# Films with (110) faces: surface energy and mean nearest-neighbour distance

The surface energy and mean nearest-neighbour distance listed here for 10 films with (110) faces are calculated values. We obtained them with EAM in LAMMPS.

```
crystal       crystal structure    film  surface energy (J/m²)  mean nearest-neighbour distance (Å)
NiPt(110)                P4/mmm  17.1 Å                   2.48                                 2.58
TaWMo(110)                 I4mm   9.0 Å                   2.23                                 2.73
NiCu3(110)                 Pmmm   8.3 Å                   2.19                                 2.50
V(110)                      bcc   6.4 Å                   2.12                                 2.58
Nb(110)                     bcc   9.2 Å                   2.04                                 2.77
Fe(110)                     bcc  12.0 Å                   1.65                                 2.47
Fe2CoNi(110)               Pmmm   8.2 Å                   1.59                                 2.48
Pd(110)                     fcc   4.2 Å                   1.48                                 2.56
CuAu(110)                P4/mmm  10.3 Å                   1.42                                 2.64
Au(110)                     fcc   4.3 Å                   0.96                                 2.63
```

The mean nearest-neighbour distance and the surface energy do not follow each other in any clear way here.